Elastic constant C12 and elastic constant C11 of crystals that contain gold: calculated values

The table lists the elastic constant C12 and elastic constant C11 of 9 crystals that contain gold, as calculated at the MACE-MPA-0 level with MACE 0.3.16.

```
crystal	C12 (GPa)	C11 (GPa)
NbAu (P4/nmm)	138.64	190
Zn8Ag3Au5 (Pm-3m)	103.64	110
InCu2AgAu2 (I4mm)	77.28	106
Li4AlAgAu2 (R-3m)	38.95	103
AuRhBi4 (I422)	59.24	95
La2AgAu4Sn (R-3m)	61.72	85
In4CuAu (I422)	49.93	80
SrAu2SnO4 (P-3m1)	34.43	68
CsAu3Se2 (P-3m1)	8.30	15
```

A higher elastic constant C12 is, in most cases, accompanied by a higher elastic constant C11. La2AgAu4Sn goes against this: its elastic constant C12 is higher than that of Li4AlAgAu2 (61.72 GPa against 38.95 GPa), yet its elastic constant C11 is lower (85 GPa against 103 GPa). Among the crystals listed, the elastic constant C11 is highest for NbAu, at 190 GPa, and lowest for CsAu3Se2, at 15 GPa.